## Distance to the site's neighbours and change in volume per atom for a set of point defects in crystals that contain titanium

The table below gives the distance to the site's neighbours and change in volume per atom of 11 point defects in crystals that contain titanium. All values were calculated with PBE in GPAW.

| crystal | crystal structure | defect | mean distance to neighbours (Å) | change in volume (%) |
|---|---|---|---|---|
| Ti2O3 | R-3c | 25% Zr | 2.1443 | 5.81 |
| Ti5CN4 | I4/m | 20% Mn | 2.1404 | -0.97 |
| Ti2GeC | P6_3/mmc | Sc-doped, cell of 32 atoms | 2.2337 | 1.31 |
| Ti2Ta2NbC5 | C2/m | 20% B | 2.2494 | 1.83 |
| Ti2TaNbRu4 | P4/mmm | 25% Hf | 2.7637 | 1.94 |
| Ti2Pt2SiGe | R3m | Sc-doped, −0.8% biaxial strain in the (0001) plane, cell of 24 atoms | 2.8498 | 1.04 |
| TiPtSi2 | Pmn2_1 | 25% Ta | 2.7450 | 0.90 |
| BaTiGe | P4/nmm | 12.5% In, −1.6% biaxial strain in the (001) plane | 2.8690 | 0.15 |
| ZrTiO4 | Pmn2_1 | Nb-doped, cell of 24 atoms | 1.9499 | 1.56 |
| Ti3SeS2 | P-6m2 | 16.7% V | 2.4803 | -1.55 |
| HfTi2Si3C6 | P31m | 5.56% B | 2.0806 | 0.76 |

No crystal in the table exceeds the change in volume per atom of Ti2O3 with 25% Zr, which is 5.81 %, and none falls below that of Ti3SeS2 with 16.7% V, which is -1.55 %. The distance to the site's neighbours does not follow the change in volume per atom in any clear way here.